**Calculated density and volume per atom of crystals of space group P6_3/mmc**

Using Quantum ESPRESSO 7.5 at the PBE+D2 level, I obtained the density and volume per atom for 11 crystals of space group P6_3/mmc, as tabulated below. Unlike the other columns, the mean atomic mass requires no calculation and is derived from the formula alone.

| crystal | mean atomic mass (u) | density (g/cm³) | volume per atom (Å³) |
|---|---|---|---|
| BP | 20.9 | 2.319 | 14.962 |
| NaCl | 29.2 | 1.728 | 28.088 |
| AlCuO2 | 30.6 | 5.035 | 10.102 |
| YCuO2 | 46.1 | 5.055 | 15.148 |
| InCuO2 | 52.6 | 6.286 | 13.892 |
| MoS2 | 53.4 | 4.854 | 18.253 |
| ZrSi | 59.7 | 4.168 | 23.766 |
| MoSe2 | 84.6 | 6.812 | 20.631 |
| Ag | 107.9 | 10.186 | 17.584 |
| MoTe2 | 117.0 | 7.699 | 25.246 |
| SbTe | 124.7 | 5.515 | 37.540 |

- I find the highest density for Ag and the lowest for NaCl, at 10.186 g/cm³ and 1.728 g/cm³ respectively.
- In general, the density is higher where the mean atomic mass is higher, although the trend is not strict.
- An exception: ZrSi has a higher mean atomic mass than YCuO2 (59.7 u against 46.1 u), yet its density of 4.168 g/cm³ is lower than the 5.055 g/cm³ of YCuO2.
- The atoms of ZrSi occupy more room than those of YCuO2 (23.766 Å³ against 15.148 Å³ per atom). Because density is the mean atomic mass divided by the volume per atom, this is why ZrSi is less dense, in spite of its heavier atoms.
- The density increases monotonically in the series MoS2 4.854 g/cm³, MoSe2 6.812 g/cm³, MoTe2 7.699 g/cm³.